This table lists 13 crystals that contain cadmium together with their minimum optical phonon frequency, bulk modulus, maximum zone-centre phonon frequency without LO shift and band gap, each computed with PBEsol as implemented in the unnamed plane-wave code.

```
crystal     structure  min. optical phonon at Γ (cm⁻¹)  bulk modulus (GPa)  max. phonon at Γ, no LO shift (cm⁻¹)  band gap (eV)
Cd5HgTe6         P3m1                               17               41.21                                 159.4            0.3
MgCdHgSe3        P3m1                               23               49.93                                 279.5            0.2
Cd5TeSe2S2      I-4m2                               29               52.94                                 263.4            0.4
Cd6TeSeS4        P3m1                               20               54.78                                 288.8            0.0
TaGaCd2As4       Pmm2                               30               61.45                                 256.5            0.0
MgCdSn2P4         I-4                               66               62.65                                 359.9            0.9
Cd5S4O          I-4m2                               37               67.66                                 359.5            0.6
Al4CdAs4Se        R3m                               35               67.81                                 381.6            1.4
Cd2SnS3         P-3m1                               67               75.61                                 251.7            0.0
MgCdSi2P4         I-4                               82               79.49                                 477.3            1.3
CdAgN           P-6m2                               46               93.24                                 607.1            0.0
Mn3CdGe2       P6/mmm                               35              108.56                                 333.6            0.0
LaCd2Ru2B      P4/mmm                               62              135.61                                 451.7            0.0
```

Within this set, the band gap shows no evident dependence on the maximum zone-centre phonon frequency without LO shift. Among the 3 crystals that contain magnesium, the mean band gap is 0.8 eV. The remaining crystals have a mean of 0.3 eV.

Band gaps calculated with PBEsol are generally smaller than the measured values.